This table contains calculated values of band gap, mean nearest-neighbour distance and electron affinity for 7 sheets that contain sulfur. The calculations used r2SCAN+rVV10 and were carried out in the unnamed plane-wave code.

```
crystal              form  band gap (eV)  mean nearest-neighbour distance (Å)  electron affinity (eV)
Ga3SeS2          2 layers          2.306                                2.352                    3.65
HfS2             4 layers          1.497                                2.542                    5.18
AgBP2S6          3 layers          1.388                                2.039                    4.50
Hf4PtSe2S8   single layer          1.216                                2.512                    4.99
MnPS3            2 layers          0.802                                2.147                    4.90
Hf4PtTeSeS8  single layer          0.342                                2.523                    4.97
Hf3SnSe2S6   single layer          0.315                                2.567                    6.26
```

In general, where the mean nearest-neighbour distance is larger, the electron affinity is larger too. Ga3SeS2 and AgBP2S6 deviate from this tendency. Ga3SeS2 has the larger mean nearest-neighbour distance of the two (2.352 Å against 2.039 Å), yet its electron affinity is smaller than that of AgBP2S6 (3.65 eV against 4.50 eV). The largest mean nearest-neighbour distance in the table belongs to Hf3SnSe2S6 (2.567 Å), the smallest to AgBP2S6 (2.039 Å).